The following table gathers the maximum zone-centre phonon frequency without LO shift and transverse speed of sound of 15 crystals that contain nickel. All values come from calculations with PET-OMat-S, carried out in UPET.

```
crystal	max. phonon at Γ, no LO shift (cm⁻¹)	transverse speed of sound (km/s)
In2Ni2Bi (P3m1)	187.4	1.06
MnNiPd2 (Pmm2)	220.8	2.31
Ni2SeS (P-6m2)	223.7	1.58
ZnFeNiAg (Pmm2)	235.8	2.20
Co2NiRu3 (P-3m1)	253.8	2.01
NiCu4 (C2/m)	254.2	2.56
Co2Ni5 (Immm)	277.4	3.26
FeCo2Ni (C2/m)	277.7	2.90
Zr2HfAl3Ni3 (Amm2)	327.6	2.85
Al3CoNiRu (P3m1)	367.6	3.62
Hf3NiSi4 (Pm)	417.3	2.30
NbNiWSi6 (I4mm)	493.7	3.43
Hf3Co4Ni2Si6 (Fmmm)	509.4	3.17
FeNi2TeO6 (R3)	636.3	3.48
AlNi2SbO6 (R3)	693.9	4.23
```

The transverse speed of sound is highest for AlNi2SbO6, where it reaches 4.23 km/s, and lowest for In2Ni2Bi, where it comes to 1.06 km/s. The table suggests that the transverse speed of sound generally follows the maximum zone-centre phonon frequency without LO shift: crystals whose maximum zone-centre phonon frequency without LO shift is higher mostly have a transverse speed of sound that is higher too.

The tendency does not hold for Hf3NiSi4 and Co2Ni5. With a higher maximum zone-centre phonon frequency without LO shift (417.3 cm⁻¹ against 277.4 cm⁻¹), Hf3NiSi4 still has a lower transverse speed of sound (2.30 km/s against 3.26 km/s). We see the same kind of departure in Co2NiRu3 and MnNiPd2. Of the two, Co2NiRu3 has the higher maximum zone-centre phonon frequency without LO shift, with 253.8 cm⁻¹ against 220.8 cm⁻¹ for MnNiPd2, and yet the transverse speed of sound of Co2NiRu3, 2.01 km/s, is lower than that of MnNiPd2, 2.31 km/s. If we separate out the 3 crystals that contain aluminium, their mean transverse speed of sound comes to 3.57 km/s, compared with 2.52 km/s for the others.